Point defects in crystals that contain aluminium: density of states near the Fermi level, distance to the site's neighbours and change in volume per atom

The table lists density of states near the Fermi level, distance to the site's neighbours and change in volume per atom for 9 point defects in crystals that contain aluminium, calculated with r2SCAN+rVV10 in the unnamed code.

| crystal | crystal structure | defect | DOS within 0.4 eV of the Fermi level (states/eV per atom) | mean distance to neighbours (Å) | change in volume (%) |
|---|---|---|---|---|---|
| AlBP2 | C2/m | S-doped, cell of 48 atoms | 0.084 | 2.2794 | 0.288 |
| Al5Mo | P6_322 | 25% Mn | 0.217 | 2.7243 | -1.663 |
| BaAl4 | I4/mmm | 3.12% Si | 0.259 | 2.6477 | -0.359 |
| AlFeCo2 | Heusler | Ir-doped, cell of 32 atoms | 0.328 | 2.5118 | 1.568 |
| Al3Ni | Cmmm | 12.5% Pd | 0.398 | 2.7467 | 1.049 |
| AlNi | R-3m | Pt-doped, +1.6% biaxial strain in the (0001) plane, cell of 32 atoms | 0.438 | 2.6807 | 0.679 |
| Al4Ni3Rh | P4/mmm | Mn-doped, cell of 32 atoms | 0.461 | 2.4560 | 0.040 |
| AlRu | CsCl type | Bi-doped, cell of 32 atoms | 0.557 | 2.8058 | 2.937 |
| AlNi7 | Fm-3m | Cd-doped, cell of 32 atoms | 0.988 | 2.5448 | 1.690 |

The data show a tendency for change in volume per atom to increase with density of states near the Fermi level: entries with a higher density of states near the Fermi level mostly have a larger change in volume per atom. Compared with Ir-doped AlFeCo2, Mn-doped Al4Ni3Rh has a higher density of states near the Fermi level (0.461 states/eV per atom against 0.328 states/eV per atom) but a smaller change in volume per atom (0.040 % against 1.568 %), contrary to the tendency. The change in volume per atom ranges from -1.663 % for Al5Mo with 25% Mn to 2.937 % for Bi-doped AlRu.